### Crystals of two elements, density and volume per atom

The 14 crystals of two elements in the table are listed with their density and volume per atom. These were obtained from calculations with r2SCAN+SOC in the unnamed plane-wave code.

```json
[
  {"crystal": "Ge2B13", "structure": "R-3m", "density (g/cm³)": 3.39, "volume per atom (Å³)": 9.3},
  {"crystal": "BaSi2", "structure": "Pnma", "density (g/cm³)": 3.63, "volume per atom (Å³)": 29.5},
  {"crystal": "InAs", "structure": "zinc blende", "density (g/cm³)": 5.53, "volume per atom (Å³)": 28.5},
  {"crystal": "Ti3Sn", "structure": "Cu3Au type", "density (g/cm³)": 6.08, "volume per atom (Å³)": 17.9},
  {"crystal": "AlCu2", "structure": "Cmcm", "density (g/cm³)": 6.93, "volume per atom (Å³)": 12.3},
  {"crystal": "ZrGe2", "structure": "Cmcm", "density (g/cm³)": 7.18, "volume per atom (Å³)": 18.2},
  {"crystal": "HgS", "structure": "zinc blende", "density (g/cm³)": 7.50, "volume per atom (Å³)": 25.8},
  {"crystal": "ThSe2", "structure": "Pnma", "density (g/cm³)": 8.37, "volume per atom (Å³)": 25.8},
  {"crystal": "Cu7Si", "structure": "Fm-3m", "density (g/cm³)": 8.53, "volume per atom (Å³)": 11.5},
  {"crystal": "RuSi", "structure": "CsCl type", "density (g/cm³)": 8.68, "volume per atom (Å³)": 12.4},
  {"crystal": "InAg", "structure": "C2/m", "density (g/cm³)": 8.78, "volume per atom (Å³)": 21.1},
  {"crystal": "Cd2Pt", "structure": "antifluorite", "density (g/cm³)": 10.77, "volume per atom (Å³)": 21.6},
  {"crystal": "HfRh3", "structure": "Cu3Au type", "density (g/cm³)": 13.48, "volume per atom (Å³)": 15.0},
  {"crystal": "TaRu", "structure": "CsCl type", "density (g/cm³)": 14.93, "volume per atom (Å³)": 15.7}
]
```

Sorting by the density does not give any clear pattern in the volume per atom. Density is the mean atomic mass divided by the volume per atom. With the mass in u and the volume in Å³, the quotient is multiplied by 1.6605 to obtain g/cm³.